Below are the ionisation energy, electron affinity and band gap of 7 films that contain phosphorus. All values were calculated with revPBE+D3(BJ) using CP2K. Relaxation of the structures had been done with PBEsol in advance.

| crystal | crystal structure | film | ionisation energy (eV) | electron affinity (eV) | band gap (eV) |
|---|---|---|---|---|---|
| AlGa2In2P5(11-20) | R3m | 6.0 Å | 5.334 | 4.744 | 0.591 |
| Ga3InAs2P2(010) | Cm | 6.0 Å | 4.996 | 4.575 | 0.421 |
| AlP(110) | zinc blende | 11.6 Å | 5.770 | 4.480 | 1.290 |
| AlIn4Sb2P3(010) | Cm | 6.4 Å | 4.975 | 4.428 | 0.547 |
| AlGaSbP(11-20) | R3m | 8.2 Å | 5.013 | 4.032 | 0.981 |
| AlGaBP3(010) | Imm2 | 3.6 Å | 5.186 | 3.861 | 1.324 |
| GaAlP2(010) | Pmc2_1 | 20.0 Å | 5.387 | 3.666 | 1.721 |

Crystals with a larger band gap mostly have a smaller electron affinity. One exception is AlGa2In2P5(11-20): its band gap is larger than that of Ga3InAs2P2(010) (0.591 eV against 0.421 eV), yet its electron affinity is larger (4.744 eV against 4.575 eV). Averaged over the 3 crystals that contain indium, the band gap is 0.520 eV. For the rest it is 1.329 eV.